Crystals with the rock-salt structure, calculated Fermi velocity and net spin moment per atom

Below are Fermi velocity and net spin moment per atom of 6 crystals with the rock-salt structure. We calculated them with VASP 6.6.1 at the r2SCAN level. All calculations start from structures relaxed with PBE. Note on the mass column: these values come from the formulas, not from the calculations.

| crystal | mean Fermi velocity (×10⁵ m/s) | net moment per atom (μB) | mean atomic mass (u) |
|---|---|---|---|
| CoO | 0.84 | 1.50 | 37.47 |
| ErS | 0.70 | 1.21 | 99.66 |
| CrN | 2.59 | 1.46 | 33.00 |
| TmN | 1.01 | 1.00 | 91.47 |
| EuS | 1.57 | 3.50 | 92.01 |
| FeO | 3.11 | 2.00 | 35.92 |

A higher Fermi velocity mostly goes with a lower mean atomic mass here. Compare EuS (Fermi velocity 1.57 ×10⁵ m/s, mean atomic mass 92.01 u) with CoO (Fermi velocity 0.84 ×10⁵ m/s, mean atomic mass 37.47 u). Here the crystal with the higher Fermi velocity has the higher mean atomic mass. FeO has the highest Fermi velocity here (3.11 ×10⁵ m/s). ErS has the lowest (0.70 ×10⁵ m/s).